Crystals of two elements: mean nearest-neighbour distance and density of states near the Fermi level

The table lists mean nearest-neighbour distance and density of states near the Fermi level for 14 crystals of two elements. All values were calculated with PBE in GPAW 26.7.0.

```
crystal	structure	mean nearest-neighbour distance (Å)	DOS within 0.2 eV of the Fermi level (states/eV per atom)
RhRu2	C2/c	2.6623	0.9
Si3C	P-3m1	2.0354	0.2
CoSi2	CdI2 type	2.3380	0.6
NaIn	C2/m	3.1839	0.5
ZrCo2	cubic Laves	2.5786	1.3
RhRu	R-3m	2.6981	1.1
AlNi	WC type	2.4900	0.4
Al3Ga	P2_1/m	2.8465	0.4
Al2Ga	Immm	2.8429	0.4
ScAs	rock salt	2.7411	0.1
RhTe2	CdI2 type	2.6669	0.6
WC2	P6_422	2.1622	0.3
In2Bi	P6_3/mmc	3.2422	0.4
Ti2Sb	I4/mmm	2.7803	0.9
```

At 3.2422 Å, the mean nearest-neighbour distance of In2Bi is the largest in the table. The smallest is that of Si3C, at 2.0354 Å. In this table, the density of states near the Fermi level does not follow the mean nearest-neighbour distance in any clear way. RhRu and RhTe2 have nearly the same mean nearest-neighbour distance (2.6981 Å and 2.6669 Å), but their density of states near the Fermi level differs clearly: 1.1 states/eV per atom against 0.6 states/eV per atom.